The 9 crystals that contain oxygen in the table were treated with MS2 in VASP 6.6.1, and their band gaps are given as calculated. All structures were first relaxed with PBEsol and then used for these calculations. The mean atomic mass requires no calculation, since the formula alone fixes it.

```
crystal	band gap (eV)	mean atomic mass (u)
NbVO4 (Cmmm)	0.00	35
BaMoAs2O8 (C2/m)	0.49	43
SnO2 (rutile)	1.30	50
SiPbO3 (cubic perovskite)	1.77	57
LiRhO2 (R-3m)	2.17	35
LiAlO2 (P3m1)	2.41	16
AlInO3 (R32)	2.80	38
SnSiO4 (P2)	3.08	35
KYHf2O6 (P4/mmm)	3.35	58
```

Between the mean atomic mass and the band gap of these crystals there is no clear connection. The band gap ranges from 0.00 eV for NbVO4 to 3.35 eV for KYHf2O6.